Calculated volume per atom, product of resistivity and mean free path and density for crystals that contain iron

For this exercise we calculated the volume per atom, product of resistivity and mean free path and density of 11 crystals that contain iron with PBEsol, using VASP 6.6.1, and collected the results in the table. No calculation is behind the mean atomic mass. The formula of each crystal determines it.

\begin{tabular}{lrrrrr}
\hline
crystal & structure & volume per atom (Å³) & resistivity × mean free path (×10⁻¹⁶ Ω m²) & mean atomic mass (u) & density (g/cm³) \\
\hline
LuFe2Si2 & I4/mmm & 14.04 & 10.12 & 68.57 & 8.11 \\
FeNi2Pt & P2/m & 11.98 & 7.02 & 92.08 & 12.76 \\
FeCoNiPt & Pmm2 & 11.94 & 7.21 & 92.14 & 12.81 \\
FeRu & WC type & 11.75 & 4.51 & 78.46 & 11.09 \\
FeCu3 & Cu3Au type & 11.50 & 8.19 & 61.62 & 8.90 \\
MnFeNiPd & P3m1 & 11.36 & 5.95 & 68.97 & 10.08 \\
MnFe2Ge & Heusler & 11.07 & 12.67 & 59.81 & 8.97 \\
FeNi & I4\_1/amd & 10.82 & 7.21 & 57.27 & 8.79 \\
Fe2CoNi & I-4m2 & 10.81 & 8.08 & 57.33 & 8.80 \\
FeCoNi2 & Pmmm & 10.59 & 7.43 & 58.04 & 9.10 \\
CrFe2Si & Heusler & 10.55 & 15.05 & 47.94 & 7.55 \\
\hline
\end{tabular}

In most cases, the crystal with the larger product of resistivity and mean free path has the lower density. A counterexample is found in MnFe2Ge and FeNi: 12.67 ×10⁻¹⁶ Ω m² against 7.21 ×10⁻¹⁶ Ω m² in product of resistivity and mean free path, so MnFe2Ge has the larger product of resistivity and mean free path, but 8.97 g/cm³ against 8.79 g/cm³ in density, so its density is higher.

A second exception is FeCoNiPt compared with MnFeNiPd: the product of resistivity and mean free path of FeCoNiPt is larger (7.21 ×10⁻¹⁶ Ω m² against 5.95 ×10⁻¹⁶ Ω m²), yet its density is higher (12.81 g/cm³ against 10.08 g/cm³). The 6 crystals that contain nickel have a mean product of resistivity and mean free path of 7.15 ×10⁻¹⁶ Ω m², the others one of 10.11 ×10⁻¹⁶ Ω m². No crystal in the table exceeds CrFe2Si in product of resistivity and mean free path (15.05 ×10⁻¹⁶ Ω m²), and none falls below FeRu (4.51 ×10⁻¹⁶ Ω m²).